Distance to the site's neighbours and change in volume per atom of point defects in crystals that contain carbon

The table lists the distance to the site's neighbours and change in volume per atom of 12 point defects in crystals that contain carbon, calculated with PET-MAD-S 1.6 in UPET 0.3.1.

| crystal | crystal structure | defect | mean distance to neighbours (Å) | change in volume (%) |
|---|---|---|---|---|
| Hf2Ti3C2N3 | R3m | 11.1% Cl | 2.47 | 3.9 |
| SiC | R3m | 3.57% Sb | 2.05 | 1.7 |
| TaNbC2 | R-3m | N-doped, cell of 28 atoms | 2.31 | -0.1 |
| WSi4C5 | R3m | Sn-doped, cell of 40 atoms | 2.07 | 2.5 |
| TaC | zinc blende | N-doped, cell of 32 atoms | 2.08 | -0.4 |
| Si4GeC3 | P-43m | 8.33% H | 2.17 | 0.3 |
| Nb2AsC | P6_3/mmc | B-doped, cell of 32 atoms | 2.25 | 0.3 |
| Nb6C5 | C2/m | 6.67% B | 2.25 | 0.4 |
| Ti3GeC2 | P6_3/mmc | 16.7% Sn | 2.98 | 1.5 |
| Si2GeC | R3m | B-doped, cell of 32 atoms | 2.05 | 1.1 |
| Ag2CO3 | P2_1/m | Zn-doped, cell of 36 atoms | 2.02 | 0.0 |
| Nb2Si3C5 | Imm2 | 10% B | 2.06 | 1.9 |

The change in volume per atom does not follow the distance to the site's neighbours in any clear way here.